The table below gives the maximum gap near the Fermi level, change in volume per atom, maximum atomic spin moment and distance to the site's neighbours of 9 point defects in crystals that contain hafnium, which I calculated with PBE in VASP.

```
crystal    crystal structure                     defect  max. gap near the Fermi level (eV)  change in volume (%)  max. spin moment of an atom (μB)  mean distance to neighbours (Å)
Zr3HfO8                P-4m2  Y-doped, cell of 48 atoms                                4.15                   1.0                             0.044                           2.2557
HfSnPb2O6               Amm2                    8.33% N                                1.33                   1.1                             0.494                           2.1590
Zr2HfTiO8              P-42m                    6.25% N                                1.89                   1.1                             0.479                           2.1405
HfSn3O8                 P2/m                    12.5% N                                0.66                   1.9                             0.586                           2.1401
HfO2                  P2_1/c                   12.5% Nb                                3.00                  -0.4                             0.698                           2.1383
ZrHf3O8                 Pmm2  N-doped, cell of 24 atoms                                2.94                   0.7                             0.432                           2.0838
Li2HfMoO6                 R3  V-doped, cell of 40 atoms                                2.32                  -0.6                             0.185                           1.9185
HfGeO4                I4_1/a                     25% Al                                4.07                  -0.2                             0.104                           1.8131
HfSiO4                 F-43m  B-doped, cell of 24 atoms                                4.44                  -3.6                             0.171                           1.4695
```

Of all entries, HfSn3O8 with 12.5% N shows the largest change in volume per atom (1.9 %) and B-doped HfSiO4 the smallest (-3.6 %). Where the distance to the site's neighbours is larger, the change in volume per atom tends to be larger too. Y-doped Zr3HfO8 and HfSn3O8 with 12.5% N go against this: Y-doped Zr3HfO8 has the larger distance to the site's neighbours of the two (2.2557 Å against 2.1401 Å), yet its change in volume per atom is smaller (1.0 % against 1.9 %). Although the distance to the site's neighbours of HfSn3O8 with 12.5% N (2.1401 Å) is close to that of HfO2 with 12.5% Nb (2.1383 Å), their values of change in volume per atom, 1.9 % and -0.4 %, are well separated.